This memo covers 11 crystals that contain arsenic. For each one the table gives the longitudinal speed of sound, mean nearest-neighbour distance and estimated Vickers hardness, calculated with GFN1-xTB in tblite 0.8.0.

| crystal | longitudinal speed of sound (km/s) | mean nearest-neighbour distance (Å) | estimated Vickers hardness (GPa) |
|---|---|---|---|
| In5As4P (Cm) | 3.74 | 2.6105 | 2.3 |
| GaInAs2 (P3m1) | 3.83 | 2.5160 | 2.6 |
| In3AsP2 (Cc) | 4.30 | 2.5882 | 3.2 |
| Ga3InSbAs3 (Cm) | 4.07 | 2.4929 | 3.5 |
| AlGa4SbAs4 (R3m) | 4.29 | 2.4868 | 3.8 |
| Al4GaAs5 (I-4) | 4.97 | 2.4238 | 4.3 |
| Al2Ga3As4P (R3m) | 4.83 | 2.4324 | 4.6 |
| Al2Ga2SbAsP2 (P-4) | 5.09 | 2.4240 | 4.7 |
| Al4Ga4As5PN2 (Cm) | 5.02 | 2.1853 | 5.2 |
| Al4Ga3As3P4 (R3m) | 5.60 | 2.4073 | 5.2 |
| B4AsP3 (P-43m) | 9.70 | 1.9919 | 20.1 |

The longitudinal speed of sound ranges from 3.74 km/s for In5As4P to 9.70 km/s for B4AsP3. Longitudinal speed of sound and estimated Vickers hardness broadly move together. Most crystals with a higher longitudinal speed of sound also have a higher estimated Vickers hardness.

One exception is In3AsP2: its longitudinal speed of sound is higher than that of Ga3InSbAs3 (4.30 km/s against 4.07 km/s), yet its estimated Vickers hardness is lower (3.2 GPa against 3.5 GPa). Taking only the 4 crystals that contain indium, I get a mean longitudinal speed of sound of 3.99 km/s, compared with 5.64 km/s for all other entries.